This section reports the bulk modulus, elastic constant C13, elastic constant C33 and mean nearest-neighbour distance of 10 crystals that contain molybdenum. The values were computed at the PET-OMat-S level using UPET.

```
crystal      structure  bulk modulus (GPa)  C13 (GPa)  C33 (GPa)  mean nearest-neighbour distance (Å)
In2FeCu4Mo        R-3m               125.4       83.9      208.9                                2.636
TiMo3            Fm-3m               214.3      184.1      274.9                                2.732
Al5Mo              R32               136.5      108.6      286.0                                2.723
Ir3Mo3SiGe2        P-6               231.6      173.9      323.8                                2.452
V3Mo2N5           R-3m               290.2      254.8      368.8                                2.081
TaNbW2Mo4         R-3m               247.2      186.6      369.1                                2.768
MoSiGe            I4mm               174.9       81.4      376.8                                2.638
Al2MoO6          P-31m               227.0      139.8      386.3                                1.914
Ti3Nb2MoN6      P4/mmm               276.6      139.9      533.4                                2.123
NbMoN2          P4/mmm               303.6      167.2      572.0                                2.196
```

The bulk modulus ranges from 125.4 GPa for In2FeCu4Mo to 303.6 GPa for NbMoN2. A higher bulk modulus usually goes together with a higher elastic constant C33 in this table. Ir3Mo3SiGe2 and MoSiGe run against this tendency. Ir3Mo3SiGe2 has the higher bulk modulus (231.6 GPa against 174.9 GPa), yet its elastic constant C33 is lower (323.8 GPa against 376.8 GPa). The mean bulk modulus is 290.1 GPa for the 3 crystals that contain nitrogen. It is 193.8 GPa for all other crystals in the table.